For 13 crystals of four elements, we calculated the longitudinal speed of sound and bulk modulus with SevenNet-0, running SevenNet. Here is what came out. The mean atomic mass is given by the formula of each crystal and is not an output of the calculations.

```
crystal      structure  longitudinal speed of sound (km/s)  bulk modulus (GPa)  mean atomic mass (u)
MnCoNi5Cu         Pmmm                               4.950              148.46                  58.9
Sr2TiNbO6        Fm-3m                               7.076              161.07                  41.2
YFeNi2Pt2         Amm2                               4.404              158.05                 108.7
Ti2CoNi2Si4       P3m1                               5.772              151.03                  42.7
TaVBi2O8          P2/c                               4.865              121.70                  64.8
NaFeAsO4          Pnma                               5.044               66.78                  31.1
FeCoNiPt          Pmmm                               3.682              110.41                  92.1
HfTaRu2O8         C2/m                               6.190              224.43                  57.5
Nb3Mo2CN4         Amm2                               7.534              296.49                  53.9
Mg2GaAgS4        I-42m                               4.916               53.94                  44.3
AlGa2Ag3Se6         C2                               3.522               46.68                  80.3
La3Si2N3O4       I-4m2                               6.741              177.45                  48.2
TaNbIn2O8           P2                               5.796              158.44                  52.6
```

As a rough rule here, the higher the longitudinal speed of sound, the higher the bulk modulus. A case that breaks the pattern is NaFeAsO4 next to YFeNi2Pt2. Its longitudinal speed of sound is higher, 5.044 km/s compared with 4.404 km/s, and still its bulk modulus is lower, 66.78 GPa compared with 158.05 GPa. The same happens with Sr2TiNbO6 and HfTaRu2O8. At 7.076 km/s, Sr2TiNbO6 has the higher longitudinal speed of sound (6.190 km/s for HfTaRu2O8), and still its bulk modulus of 161.07 GPa is lower than the 224.43 GPa found for HfTaRu2O8. For the 3 crystals that contain niobium, the bulk modulus comes to 205.33 GPa on average, against 125.89 GPa for the remaining ones. Of the crystals in the table, Nb3Mo2CN4 has the highest bulk modulus, at 296.49 GPa, and AlGa2Ag3Se6 the lowest, at 46.68 GPa.